Crystals of space group R3m: net spin moment per atom and band gap

The table lists the net spin moment per atom and band gap of 10 crystals of space group R3m, calculated with r2SCAN in GPAW 26.7.0.

| crystal | net moment per atom (μB) | band gap (eV) |
|---|---|---|
| BaMnO3 | 0.20 | 2.3 |
| FeSbO3 | 0.00 | 1.8 |
| CrAgS2 | 0.75 | 1.2 |
| MgFe4NiO8 | 1.57 | 0.7 |
| ZnFe4NiO8 | 1.57 | 0.7 |
| MnAlSbS | 1.25 | 0.7 |
| CrCuS2 | 0.75 | 0.5 |
| TiSbO3 | 0.20 | 0.3 |
| NiBiO3 | 0.20 | 0.0 |
| Ti2FeCoSb2 | 0.17 | 0.0 |

No clear trend connects band gap with net spin moment per atom in this table. Of the crystals, 3 contain nickel. Their mean net spin moment per atom is 1.11 μB, against 0.47 μB for the others.